We calculated the band gaps of 9 crystals that contain indium with G0W0@PBE in ABINIT. The results are collected in the table. The geometries were taken from an earlier relaxation with PBEsol. The mean atomic mass is derived from the composition and does not depend on the calculations.

\begin{tabular}{lrr}
\hline
crystal & band gap (eV) & mean atomic mass (u) \\
\hline
RbInBrCl (P4mm) & 4.1 & 79 \\
GaIn2P3 (P3m1) & 1.2 & 65 \\
NaInBrCl (P4mm) & 3.4 & 63 \\
YScInN3 (P3m1) & 2.0 & 48 \\
InF3 (P-3m1) & 6.1 & 43 \\
InF3 (ReO3 type) & 7.7 & 43 \\
InAlN2 (P4/mmm) & 1.9 & 42 \\
InAlN2 (P-4m2) & 2.0 & 42 \\
ScAlInN3 (P3m1) & 2.8 & 38 \\
\hline
\end{tabular}

In this table, the mean atomic mass and the band gap show no clear relation.

These calculations do not show whether all of these crystals can be made, and some exist only on paper.